## Data on crystals that contain aluminium: minimum direct gaps

This table gives minimum direct gaps for 17 crystals that contain aluminium. They were computed in VASP at the G0W0@PBEsol level. All calculations use crystal structures relaxed previously with PBEsol. The column of mean atomic mass is derived from the formula alone and involves no calculation.

```
crystal	minimum direct gap (eV)	mean atomic mass (u)
AlGaO3 (R3c)	6.26	28.9
RbAlO2 (Fd-3m)	5.81	36.1
AlGaCu2O4 (P-3m1)	3.52	36.0
Al3AsP2 (P3m1)	3.21	36.3
ScAlO3 (R3c)	7.49	24.0
Ba2TaAlO6 (Fm-3m)	5.26	57.9
AlBPN (P3m1)	2.33	20.7
AlBSbP (P3m1)	1.80	47.6
Al2Ga4SbAs5 (Pm)	0.95	69.1
AlGa2InSb4 (Pm)	0.78	96.0
ScAlN2 (R-3m)	3.87	25.0
Y2ScAlO6 (P-6m2)	5.54	34.6
GaAl3As4 (P-43m)	1.84	56.3
MgAlSe2I (P2/m)	2.43	67.2
LiAlO2 (R-3m)	9.37	16.5
AlIn5P6 (P-4m2)	1.51	65.6
AlGa2As2P (Imm2)	1.96	57.9
```

Across the table, the mean atomic mass tends to be lower in crystals whose minimum direct gap is larger. Compare RbAlO2 and AlBPN: the minimum direct gap is 5.81 eV for RbAlO2 and 2.33 eV for AlBPN, while the mean atomic mass is 36.1 u and 20.7 u. So the crystal with the larger minimum direct gap here has the higher mean atomic mass.